## Ionisation energy and minimum direct gap of single layers

Listed are 10 single layers with their ionisation energy and minimum direct gap, as calculated with rVV10 in VASP. Structures had previously been relaxed with PBE+D3(BJ).

```
crystal   ionisation energy (eV)  minimum direct gap (eV)
AuI                         4.92                    1.854
GaInSe2                     6.03                    1.747
ZnCd3Se4                    6.14                    1.851
TiS2                        6.86                    1.064
MoSe2                       5.41                    1.570
Hf3SeS5                     6.14                    1.119
HfSe2                       5.54                    1.421
MoS2                        6.03                    1.798
Bi3SbTe6                    5.31                    1.144
HfBrN                       6.18                    2.201
```

Across the table, minimum direct gap does not follow ionisation energy in any evident way. Among these crystals the ionisation energy is highest for TiS2 (6.86 eV) and lowest for AuI (4.92 eV). For the 3 crystals that contain sulfur, the mean ionisation energy is 6.34 eV, against 5.65 eV for the others. The ionisation energy of Hf3SeS5 (6.14 eV) is close to that of HfBrN (6.18 eV), while the minimum direct gap is 1.119 eV and 2.201 eV respectively.